## Results for crystals that contain platinum: formation energy, maximum zone-centre phonon frequency without LO shift, minimum optical phonon frequency and mean nearest-neighbour distance

This table holds calculated formation energy, maximum zone-centre phonon frequency without LO shift, minimum optical phonon frequency and mean nearest-neighbour distance for 10 crystals that contain platinum. The calculations were done in UPET 0.3.1 at the PET-OMat-S level.

```
crystal,structure,formation energy (eV/atom),"max. phonon at Γ, no LO shift (cm⁻¹)",min. optical phonon at Γ (cm⁻¹),mean nearest-neighbour distance (Å)
Ni3PtMo4,P4/mmm,-0.07,221.00,110.2,2.639
PtSi4,P4/nbm,-0.14,350.30,98.7,2.516
Mn3FePt12,P4/mmm,-0.33,201.97,45.3,2.763
Sr2AgPtAs2,P-6m2,-0.88,192.24,51.8,2.811
MnGaPt,half-Heusler,-0.33,187.69,161.3,2.585
Li2Al4NiPt,R-3m,-0.65,448.51,99.4,2.549
Cu6PtIr,P-6m2,0.01,236.05,76.0,2.598
CoCuPt,I4mm,-0.01,249.07,132.3,2.559
FeNiPt2,P4/mmm,-0.22,244.30,105.5,2.636
Co2Pt4Ge3,Amm2,-0.27,259.43,50.1,2.435
```

The mean nearest-neighbour distance ranges from 2.435 Å for Co2Pt4Ge3 to 2.811 Å for Sr2AgPtAs2. On the whole, a larger mean nearest-neighbour distance goes together with a lower maximum zone-centre phonon frequency without LO shift in this table. Compare Ni3PtMo4 with MnGaPt. The mean nearest-neighbour distance of Ni3PtMo4 is larger (2.639 Å against 2.585 Å), while its maximum zone-centre phonon frequency without LO shift is higher (221.00 cm⁻¹ against 187.69 cm⁻¹), contrary to the tendency. Likewise, Li2Al4NiPt does not follow the tendency when set beside Co2Pt4Ge3. Although Li2Al4NiPt has a larger mean nearest-neighbour distance than Co2Pt4Ge3 (2.549 Å and 2.435 Å), its maximum zone-centre phonon frequency without LO shift is higher, at 448.51 cm⁻¹ against 259.43 cm⁻¹ for Co2Pt4Ge3. Li2Al4NiPt and CoCuPt have nearly the same mean nearest-neighbour distance (2.549 Å and 2.559 Å) but clearly different maximum zone-centre phonon frequency without LO shift (448.51 cm⁻¹ and 249.07 cm⁻¹).